This table gives effective electron mass, volume per atom and effective hole mass for 6 crystals of space group P-6m2. They were computed in CP2K at the PBE+D3(BJ) level. Mean atomic masses come from the formulas, not from the calculations.

| crystal | electron mass (mₑ) | mean atomic mass (u) | volume per atom (Å³) | hole mass (mₑ) |
|---|---|---|---|---|
| In2SeS | 0.09 | 85.2 | 28.05 | 0.16 |
| AlB3As4 | 0.30 | 44.9 | 19.84 | 0.48 |
| AlB3N4 | 0.88 | 14.4 | 10.22 | 2.33 |
| AlB3P4 | 0.29 | 22.9 | 17.40 | 0.55 |
| GaSe | 0.10 | 74.3 | 24.63 | 0.20 |
| CsRbMg2Cl6 | 0.38 | 48.0 | 27.66 | 1.80 |

- Crystals with a larger effective electron mass mostly have a larger effective hole mass as well.
- AlB3As4 departs from this pattern relative to AlB3P4. Its effective electron mass is larger, 0.30 mₑ against 0.29 mₑ, while its effective hole mass is smaller, 0.48 mₑ against 0.55 mₑ.
- The effective hole mass is largest for AlB3N4 (2.33 mₑ) and smallest for In2SeS (0.16 mₑ).